**Computed Fermi velocity and density of states near the Fermi level of crystals of space group P4/mmm that contain carbon**

We calculated Fermi velocity and density of states near the Fermi level for 10 crystals of space group P4/mmm that contain carbon. The method was PBE and the program was VASP. The results are collected in the table below. Before these calculations, each structure had been relaxed with PBEsol.

```
crystal  mean Fermi velocity (×10⁵ m/s)  DOS within 0.2 eV of the Fermi level (states/eV per atom)
TiTaC2                              7.0                                                      0.296
Ti2CN                               6.1                                                      0.310
ZrTaCN                              8.9                                                      0.321
TaNbC2                              8.6                                                      0.333
Zr2CO                               7.5                                                      0.360
TiWCN                               7.0                                                      0.454
ZrVC2                               4.0                                                      0.473
TiMoCN                              6.1                                                      0.509
TiVCN                               4.8                                                      0.540
TiRuCN                              3.4                                                      0.839
```

For most crystals here, the density of states near the Fermi level and the Fermi velocity change in opposite directions. A higher density of states near the Fermi level usually comes with a lower Fermi velocity. Zr2CO and Ti2CN go against this tendency. Zr2CO has the higher density of states near the Fermi level of the two (0.360 states/eV per atom and 0.310 states/eV per atom), but its Fermi velocity of 7.5 ×10⁵ m/s is higher than that of Ti2CN, which is 6.1 ×10⁵ m/s. Averaged over the 3 crystals that contain tantalum, the density of states near the Fermi level is 0.317 states/eV per atom. Averaged over all other crystals, it is 0.498 states/eV per atom.